## Calculated minimum direct gaps for crystals that contain antimony

For 13 crystals that contain antimony, minimum direct gaps were calculated with G0W0@PBEsol using VASP and are tabulated below. Before these calculations, each structure was relaxed with PBE. Mean atomic masses follow from the formulas, not from the calculations.

```
crystal      structure  mean atomic mass (u)  minimum direct gap (eV)
TaSbO5              Pm                    55                    3.352
Na2Ca2SbAs        P4mm                    54                    1.765
Zr2Co2BiSb         R3m                   105                    1.248
Ca2Li2SbAs        P4mm                    48                    1.764
AlInSbP           Pmm2                    74                    0.592
B2SbAs            P3m1                    55                    1.666
AlGa2Sb3          Imm2                    89                    0.780
Al3GaSb2As2       Fmm2                    68                    0.998
K2NbSbO6         Fm-3m                    39                    3.604
Al3InSb4          Pmm2                    85                    1.251
Li3Sb            Fm-3m                    36                    3.044
Li2TaSbO6         P4/m                    41                    4.047
KSbS2             R-3m                    56                    2.020
```

At 4.047 eV, the minimum direct gap of Li2TaSbO6 is the largest minimum direct gap in the table. At 0.592 eV, that of AlInSbP is the smallest minimum direct gap. Where the mean atomic mass is higher, the minimum direct gap is mostly smaller. Zr2Co2BiSb is an exception: its mean atomic mass is higher than that of AlInSbP (105 u against 74 u), yet its minimum direct gap is larger (1.248 eV against 0.592 eV).